**The estimated Vickers hardness, longitudinal speed of sound and minimum optical phonon frequency of crystals of space group P3m1 from calculation**

The 7 crystals of space group P3m1 in the table were treated with PBEsol in VASP, and their estimated Vickers hardness, longitudinal speed of sound and minimum optical phonon frequency are given as calculated. Unlike the other columns, the mean atomic mass comes from the formula, not from the calculations.

```
crystal      estimated Vickers hardness (GPa)  longitudinal speed of sound (km/s)  min. optical phonon at Γ (cm⁻¹)  mean atomic mass (u)
Al2PN                                     8.4                                8.34                              145                  24.7
Si4SnC5                                  22.8                                9.71                              102                  29.1
Si2Ge                                     8.9                                6.93                               73                  42.9
Al2InP3                                   6.1                                6.35                               63                  43.6
Si2Sn                                     6.2                                5.58                               48                  58.3
AlIn5As3N3                                4.8                                4.58                               26                  72.3
Al3GaIn2Sb6                               3.8                                4.06                               26                  92.6
```

A mean minimum optical phonon frequency of 38 cm⁻¹ is found for the 3 crystals that contain indium, compared with 92 cm⁻¹ for all others. The mean atomic mass broadly decreases as the minimum optical phonon frequency increases across the table.